For 16 crystals of the NiAs type, the volume per atom and lattice parameter c were calculated with PBE using GPAW 26.7.0, and the table gives the results. Slightly large volumes are usual with PBE, and the densities are correspondingly slightly too low.

```
crystal  volume per atom (Å³)   c (Å)
NiSi                   12.898  4.8095
LiAs                   16.974  4.8709
FeSb                   17.560  5.0135
AgAs                   20.473  5.5957
OsSi                   14.801  5.8877
MnS                    16.103  5.9292
BeTe                   19.273  6.0232
HfP                    18.562  6.4305
MoP                    14.574  6.4412
MgTe                   26.591  6.8710
FeSi                   11.545  7.0349
TiTe                   21.243  7.2756
TlSe                   28.216  7.4291
SnSe                   28.174  7.4945
YTe                    29.530  7.6187
LuTe                   27.624  7.7370
```

The volume per atom ranges from 11.545 Å³ for FeSi to 29.530 Å³ for YTe. Crystals with a larger volume per atom mostly have a larger lattice parameter c as well. The tendency fails for AgAs and FeSi. Although AgAs has the larger volume per atom, 20.473 Å³ against 11.545 Å³, its lattice parameter c of 5.5957 Å is smaller than the 7.0349 Å of FeSi.